Crystals that contain tellurium: band gap, density, formation energy and mean nearest-neighbour distance

The table gives calculated values for 16 crystals that contain tellurium. It shows the band gap, density, formation energy and mean nearest-neighbour distance. We used r2SCAN in VASP 6.6.1 for all of them.

```
crystal        structure  band gap (eV)  density (g/cm³)  formation energy (eV/atom)  mean nearest-neighbour distance (Å)
Mg2Ge2Te3Se3          Cm           0.00             4.88                      −0.428                               2.6310
Cu2HgSnTe4          Aem2           0.00             6.56                      −0.182                               2.6374
In2TeN              Imma           0.00             5.38                       0.238                               2.4090
TiBeTeC       I2_12_12_1           0.00             4.51                      −0.064                               2.0317
Y2PTe2S            P-3m1           0.00             5.56                      −0.957                               2.8143
BiP3Te4Se2          Imm2           0.00             6.21                       0.239                               2.7783
CdSn2Pb3Te6         Cmmm           0.00             7.29                      −0.399                               3.1311
CuAsTe              Pnma           0.00             5.95                      −0.076                               2.4108
In3BiTe4Se2         Imm2           0.00             6.87                      −0.208                               3.0174
ZnSnTe2            P-3m1           0.00             6.61                      −0.230                               2.9950
GeBi2Te3Se          Imm2           0.17             6.76                      −0.102                               2.8181
Pb4Te2SeS             Pm           0.39             7.39                      −0.519                               2.9275
MgCd2TeSe2        Cmc2_1           1.15             4.94                      −0.908                               2.6487
Zn5Te4Se             R3m           1.17             5.56                      −0.606                               2.5852
Cs2TeI4Cl2        I4/mmm           1.72             4.19                      −1.231                               3.0678
SrPb2TeO6          Fm-3m           2.65             7.90                      −1.648                               2.1704
```

Crystals with a higher formation energy mostly have a smaller band gap. This is a trend, not a strict rule. GeBi2Te3Se and Y2PTe2S go against this trend. The formation energy of GeBi2Te3Se is higher (−0.102 eV/atom against −0.957 eV/atom). But its band gap is larger (0.17 eV against 0.00 eV). The highest formation energy belongs to BiP3Te4Se2, with 0.239 eV/atom. The lowest formation energy belongs to SrPb2TeO6, with −1.648 eV/atom.